For 7 films that contain silicon, density of states near the Fermi level and work function were calculated with optB88-vdW in VASP, and the table gives the results. Structures come from an earlier relaxation with PBEsol.

```
crystal           crystal structure    film  DOS within 0.2 eV of the Fermi level (states/eV per atom)  work function (eV)
Co3Si(0001)                P6_3/mmc   3.9 Å                                                       2.24                5.11
LaRu3SiSb(11-20)              P-6m2  11.5 Å                                                       0.83                4.27
TiSi(001)                      Pnma  12.4 Å                                                       0.80                4.29
HfTiSi2(100)                 Pmn2_1   7.4 Å                                                       0.62                4.01
Rh3Si2(0001)                  P-3m1   5.0 Å                                                       0.58                4.77
W3Si5Ge(010)                   Fmm2  20.5 Å                                                       0.37                4.56
AgIrSi2(100)                 Pmn2_1   7.1 Å                                                       0.27                4.83
```

Across these crystals, density of states near the Fermi level and work function appear unrelated. The density of states near the Fermi level is highest for Co3Si(0001) and lowest for AgIrSi2(100).